For 14 crystals of space group P-6 that contain nitrogen, the elastic constant C13, mean nearest-neighbour distance and Young's modulus were calculated with MACE-MPA-0 in MACE. The results follow.

| crystal | C13 (GPa) | mean nearest-neighbour distance (Å) | Young's modulus (GPa) |
|---|---|---|---|
| Ti3Si3N8 | 76.2 | 1.7866 | 114.3 |
| HfWN2 | 147.5 | 2.0947 | 139.8 |
| TaNbCN | 195.6 | 2.1003 | 212.2 |
| Ta2NbN3 | 266.4 | 2.0657 | 273.2 |
| Hf3Sn3P5N3 | 48.8 | 2.2241 | 54.6 |
| Zr3Si3N8 | 72.1 | 1.8430 | 39.7 |
| TaMoN2 | 182.7 | 2.0487 | 177.1 |
| Ti3CrW2N6 | 174.6 | 1.9913 | 172.4 |
| TaCrN2 | 187.8 | 2.0125 | 156.5 |
| Hf3Si3N8 | 91.5 | 1.8305 | 53.4 |
| TaNb5N6 | 238.1 | 2.0828 | 272.3 |
| TaNb4VN6 | 173.4 | 2.0723 | 225.5 |
| ZrTaN2 | 136.8 | 2.1069 | 242.5 |
| Nb5VN6 | 166.4 | 2.0734 | 226.2 |

Ta2NbN3 shows the highest elastic constant C13 of the set, 266.4 GPa, and Hf3Sn3P5N3 the lowest, 48.8 GPa. The Young's modulus and the elastic constant C13 broadly increase together across the table. The trend does not hold for ZrTaN2 against TaCrN2. Although ZrTaN2 has a higher Young's modulus, 242.5 GPa compared with 156.5 GPa, its elastic constant C13 of 136.8 GPa is lower than the 187.8 GPa of TaCrN2. Along Ti3Si3N8 76.2 GPa, Zr3Si3N8 72.1 GPa, Hf3Si3N8 91.5 GPa, where a single element is replaced by the one below it in the same group, the elastic constant C13 follows no single direction.